Longitudinal speed of sound, elastic constant C12 and elastic constant C44 for a set of crystals of space group R3m

Values: longitudinal speed of sound, elastic constant C12 and elastic constant C44 of 12 crystals of space group R3m, obtained from PET-OMat-S calculations run in UPET 0.3.1.

```
crystal      longitudinal speed of sound (km/s)  C12 (GPa)  C44 (GPa)
Nb4MoCN4                                  6.535     149.31      133.5
Hf2TaNbC2N2                               6.153     161.03      162.1
GaB3SbAs3                                 5.891      54.12       59.8
Ga4InP5                                   5.585      41.46       38.9
Ga7Sb3P4                                  4.661      31.87       30.9
GaIn4As3P2                                4.284      34.59       25.8
SrTiNi2Bi2                                3.609      44.22       32.6
MnCdSe2                                   3.588      38.00       11.4
Zn2CuAuGe2                                3.577      71.82       18.5
AlIn6Sb5As2                               3.576      28.65       16.9
CuAgBr2                                   2.892      25.62        5.7
LiAuI2                                    2.304      21.03        4.9
```

The longitudinal speed of sound mostly rises with the elastic constant C44: a higher elastic constant C44 tends to come with a higher longitudinal speed of sound. Compare Hf2TaNbC2N2 and Nb4MoCN4: the elastic constant C44 is 162.1 GPa against 133.5 GPa, so higher for Hf2TaNbC2N2, but the longitudinal speed of sound of Hf2TaNbC2N2, 6.153 km/s, is lower than the 6.535 km/s of Nb4MoCN4. The highest elastic constant C44 belongs to Hf2TaNbC2N2 (162.1 GPa), the lowest to LiAuI2 (4.9 GPa).